## Computed elastic constant C13, Young's modulus and formation energy across crystals of four elements

The table below lists the elastic constant C13, Young's modulus and formation energy of 12 crystals of four elements, all calculated with PBE in VASP 6.6.1.

| crystal | structure | C13 (GPa) | Young's modulus (GPa) | formation energy (eV/atom) |
|---|---|---|---|---|
| TaCd2BiO6 | R-3 | 91.98 | 160.09 | −1.715 |
| Zn2Cd4TeS5 | P3m1 | 34.89 | 52.28 | −0.615 |
| SnPbBi2O6 | R-3 | 24.10 | 80.76 | −1.271 |
| Al2GaBN4 | P3m1 | 90.98 | 197.59 | −0.859 |
| NaCaLaBr6 | P312 | 15.98 | 23.08 | −1.996 |
| Zn4CdTe2S3 | R3m | 31.28 | 60.35 | −0.580 |
| NaLiAl2Se4 | P4/mmm | 25.85 | 79.30 | −0.702 |
| AlIn2SbP2 | I-4m2 | 42.41 | 73.08 | −0.240 |
| YSc2InN4 | P4/mmm | 112.54 | 285.22 | −1.239 |
| HfSiCN | P4/mmm | 119.60 | 280.08 | −0.409 |
| AlGa5As5P | P3m1 | 25.57 | 102.47 | −0.364 |
| KHf2BiO6 | P4/mmm | 94.18 | 217.01 | −2.638 |

There is a rough trend that the Young's modulus is higher where the elastic constant C13 is higher. Zn2Cd4TeS5 and SnPbBi2O6 go the other way. Although the elastic constant C13 of Zn2Cd4TeS5 (34.89 GPa) is higher than that of SnPbBi2O6 (24.10 GPa), the Young's modulus of Zn2Cd4TeS5 (52.28 GPa) is lower than that of SnPbBi2O6 (80.76 GPa). Of all crystals in the table, YSc2InN4 has the highest Young's modulus (285.22 GPa) and NaCaLaBr6 the lowest Young's modulus (23.08 GPa).